The table below lists the mean nearest-neighbour distance, formation energy and density of 9 crystals that contain niobium, which I calculated with SevenNet-0 in SevenNet 0.13.0.

<table>
<tr><th>crystal</th><th>structure</th><th>mean nearest-neighbour distance (Å)</th><th>formation energy (eV/atom)</th><th>density (g/cm³)</th></tr>
<tr><td>NaNbO2</td><td>P-3m1</td><td>2.2070</td><td>-1.680</td><td>4.877</td></tr>
<tr><td>Sr3Nb2O8</td><td>R-3m</td><td>2.0128</td><td>-2.863</td><td>4.492</td></tr>
<tr><td>ZrNbCrN3</td><td>Imm2</td><td>2.1340</td><td>-0.993</td><td>7.060</td></tr>
<tr><td>ZrNbPb2O6</td><td>R3m</td><td>2.1392</td><td>-2.195</td><td>7.906</td></tr>
<tr><td>ZrNb2Pb3O9</td><td>Cmmm</td><td>2.2006</td><td>-2.100</td><td>8.099</td></tr>
<tr><td>YNbO4</td><td>C2/c</td><td>1.9788</td><td>-3.129</td><td>5.321</td></tr>
<tr><td>NbN</td><td>rock salt</td><td>2.2262</td><td>-0.906</td><td>8.045</td></tr>
<tr><td>Nb3Ir</td><td>Pm-3n</td><td>2.6697</td><td>-0.404</td><td>11.211</td></tr>
<tr><td>NbInGe2O6</td><td>Amm2</td><td>1.9412</td><td>-1.719</td><td>5.018</td></tr>
</table>

- Where the formation energy is higher, the mean nearest-neighbour distance is mostly larger as well.
- I would point to ZrNbCrN3 and ZrNb2Pb3O9 as a case that goes against this. Although ZrNbCrN3 has the higher formation energy (-0.993 eV/atom, compared with -2.100 eV/atom), its mean nearest-neighbour distance (2.1340 Å) is smaller than that of ZrNb2Pb3O9 (2.2006 Å).
- If we sort the table by formation energy, YNbO4 comes at one end with -3.129 eV/atom and Nb3Ir at the other with -0.404 eV/atom.
- If I average the formation energy over the 6 crystals that contain oxygen, I get -2.281 eV/atom. For the rest the mean is -0.768 eV/atom.